Lead-doped crystals compared by change in volume per atom, distance to the site's neighbours, maximum gap near the Fermi level and substitution energy

Listed below are change in volume per atom, distance to the site's neighbours, maximum gap near the Fermi level and substitution energy of 11 lead-doped crystals. Every value was calculated with r2SCAN using the unnamed code.

```
crystal     crystal structure                                                              defect  change in volume (%)  mean distance to neighbours (Å)  max. gap near the Fermi level (eV)  substitution energy (eV)
ZnGeAs2                 I-42d                                          Pb-doped, cell of 40 atoms                   1.7                            2.672                                0.47                     0.603
InAgSe2                 I-42d                                          Pb-doped, cell of 32 atoms                   3.5                            2.943                                0.54                     0.765
CdP2                   Pna2_1                                          Pb-doped, cell of 24 atoms                   3.8                            2.594                                0.72                     1.740
Ba2In2O5                 Ima2                                          Pb-doped, cell of 36 atoms                   2.1                            2.288                                0.75                     2.376
Sc2InN3                 P-3m1  Pb-doped, +3% biaxial strain in the (0001) plane, cell of 24 atoms                   1.5                            2.416                                0.85                     2.813
Al4Ga3P7                  R3m                                          Pb-doped, cell of 42 atoms                   2.1                            2.667                                1.14                     2.386
ScAlGaInO6                 R3                                          Pb-doped, cell of 40 atoms                   1.4                            2.321                                1.51                     7.866
Ba3MoO6                  C2/m                                          Pb-doped, cell of 40 atoms                  -1.1                            2.510                                1.69                     3.561
AlGaB4N6                   Cm                                          Pb-doped, cell of 72 atoms                   3.2                            2.095                                1.95                    10.467
LiNb3O8                  Cmcm                                          Pb-doped, cell of 48 atoms                  -3.4                            2.341                                2.81                     2.358
Ca2SnO4                  Pbam                                          Pb-doped, cell of 28 atoms                   1.5                            2.199                                2.84                     2.596
```

As a rule, a larger distance to the site's neighbours goes with a smaller maximum gap near the Fermi level in this table. Against the trend, the maximum gap near the Fermi level of Pb-doped Ba3MoO6 (1.69 eV) is larger than that of Pb-doped Ba2In2O5 (0.75 eV), even though the distance to the site's neighbours of Pb-doped Ba3MoO6 is larger, 2.510 Å against 2.288 Å. At the top of the range, Pb-doped InAgSe2 reaches a distance to the site's neighbours of 2.943 Å. At the bottom stands Pb-doped AlGaB4N6 with 2.095 Å. For the 5 crystals that contain oxygen, the mean distance to the site's neighbours comes to 2.332 Å. The other crystals give a mean of 2.564 Å. The distance to the site's neighbours hardly separates Pb-doped ScAlGaInO6 (2.321 Å) from Pb-doped LiNb3O8 (2.341 Å). Their maximum gap near the Fermi level, however, does: 1.51 eV for Pb-doped ScAlGaInO6 and 2.81 eV for Pb-doped LiNb3O8. The defects are neutral, and their energies are for atoms exchanged with the pure elements.